The table lists the mean nearest-neighbour distance, bulk modulus, density and elastic constant C13 of 10 crystals of space group P4/mmm, calculated with r2SCAN in the unnamed code.

| crystal | mean nearest-neighbour distance (Å) | bulk modulus (GPa) | density (g/cm³) | C13 (GPa) |
|---|---|---|---|---|
| TaNbW2 | 2.794 | 251.45 | 15.9 | 188.2 |
| Nb5WMo4 | 2.787 | 228.46 | 10.3 | 143.4 |
| Ta3GaRu2 | 2.743 | 205.41 | 14.0 | 134.0 |
| ZrAl6W | 2.730 | 131.27 | 5.7 | 55.2 |
| AgIr2W | 2.712 | 231.23 | 18.2 | 168.7 |
| Al5RhMo2 | 2.695 | 164.82 | 6.0 | 112.3 |
| ZrHfSiC | 2.516 | 156.61 | 8.0 | 63.4 |
| ZrTiC2 | 2.264 | 237.71 | 5.8 | 113.1 |
| MgZr2BrN3 | 2.239 | 147.78 | 5.4 | 50.6 |
| KLaZr2O6 | 2.225 | 169.08 | 5.4 | 102.4 |

The highest bulk modulus in the table belongs to TaNbW2 (251.45 GPa), the lowest bulk modulus to ZrAl6W (131.27 GPa). In most cases, the higher the elastic constant C13, the higher the bulk modulus. Exceptions exist. One is Nb5WMo4, whose elastic constant C13 of 143.4 GPa is higher than the 113.1 GPa of ZrTiC2, while its bulk modulus of 228.46 GPa is lower than the 237.71 GPa of ZrTiC2. The elastic constant C13 of Al5RhMo2 (112.3 GPa) is close to that of ZrTiC2 (113.1 GPa), yet their bulk modulus values differ clearly (164.82 GPa and 237.71 GPa).